Electron mean free path at 300 K, formation energy and shear modulus computed for crystals that contain ruthenium

For 7 crystals that contain ruthenium, the electron mean free path at 300 K, formation energy and shear modulus were calculated at the PBEsol level using the unnamed code. The results are collected in the following table.

| crystal | structure | electron mean free path at 300 K (nm) | formation energy (eV/atom) | shear modulus (GPa) |
|---|---|---|---|---|
| AlAgPtRu | F-43m | 4 | -0.146 | 55.8 |
| NbRuGe | P-6m2 | 5 | -0.434 | 93.4 |
| Al2Ru3Mo3 | R32 | 2 | -0.168 | 93.9 |
| Al3AuRu2 | P4/mmm | 27 | -0.640 | 99.1 |
| ZrPtRuSi2 | I-4m2 | 7 | -0.917 | 99.9 |
| Al3NiRhRu | P4mm | 25 | -0.825 | 113.0 |
| Ru2WMo | P4/mmm | 4 | 0.061 | 131.1 |

Reading down the electron mean free path at 300 K column, the longest value is that of Al3AuRu2, 27 nm, and the shortest value is that of Al2Ru3Mo3, 2 nm. The formation energy and the electron mean free path at 300 K tend to run in opposite directions: where the formation energy is higher, the electron mean free path at 300 K is usually shorter.

An exception: Al3AuRu2 has a higher formation energy than ZrPtRuSi2 (-0.640 eV/atom and -0.917 eV/atom), but the electron mean free path at 300 K of Al3AuRu2, 27 nm, is longer than that of ZrPtRuSi2, 7 nm. Split the table into the 4 crystals that contain aluminium and the rest. The mean electron mean free path at 300 K is 14 nm for the first group and 5 nm for the second.